Point defects in crystals that contain tungsten compared by density of states near the Fermi level, outward shift of the neighbours and defect formation energy

Calculations with PBEsol in VASP supplied the density of states near the Fermi level, outward shift of the neighbours and defect formation energy shown for the 10 point defects in crystals that contain tungsten in this table.

```
crystal,crystal structure,defect,DOS within 0.4 eV of the Fermi level (states/eV per atom),mean outward shift of neighbours (Å),defect formation energy (eV)
W2MoN3,R32,"Mo vacancy, cell of 23 atoms",0.42,0.03,-1.4
TaWMoN3,Pmn2_1,"Mo vacancy, cell of 23 atoms",0.26,0.03,-0.6
NbWMo,P3m1,"Nb-on-W antisite, cell of 27 atoms",0.52,0.02,0.0
TaW6Mo,R-3m,"Mo-on-W antisite (next to 3 Mo, 1 Ta and 4 W), cell of 32 atoms",0.40,0.00,0.0
WMoSi4,Cmmm,"W-on-Mo antisite, cell of 36 atoms",0.13,0.00,0.5
HfW2,cubic Laves,"Hf-on-W antisite, cell of 24 atoms",0.51,0.04,0.5
Ti2Al9W,P4/mmm,"Al vacancy (site 4 of 4), cell of 23 atoms",0.59,-0.02,1.5
W2MoSi5Ge,I4mm,"Si vacancy (site 2 of 5), cell of 35 atoms",0.28,-0.03,2.2
TaWSiC,C2/m,"W-on-Si antisite, +1.2% biaxial strain in the (001) plane, cell of 24 atoms",0.44,0.05,2.3
TaWMoSi6,Cm,"W-on-Si antisite (next to 2 Mo, 5 Si and 3 Ta), cell of 27 atoms",0.25,0.02,3.1
```

Within this table there is no discernible connection between the defect formation energy and the outward shift of the neighbours. The outward shift of the neighbours ranges from −0.03 Å for the Si vacancy in W2MoSi5Ge to 0.05 Å for the W-on-Si antisite in TaWSiC.

The energies listed are for neutral defects, with atoms exchanged against the pure elements.